Using PBE+D3(BJ) in CP2K, we calculate the lattice parameter c and density of states near the Fermi level for each of 6 crystals with the hcp structure. The table shows the values.

```
crystal  c (Å)  DOS within 0.2 eV of the Fermi level (states/eV per atom)
Cs       8.913                                                       1.07
Au       4.773                                                       0.31
Cd       5.664                                                       0.23
Mg       5.102                                                       0.33
Ag       4.706                                                       0.28
Cu       4.134                                                       0.33
```

We find no clear link between density of states near the Fermi level and lattice parameter c here. Of all entries, Cs shows the highest density of states near the Fermi level (1.07 states/eV per atom) and Cd the lowest density of states near the Fermi level (0.23 states/eV per atom).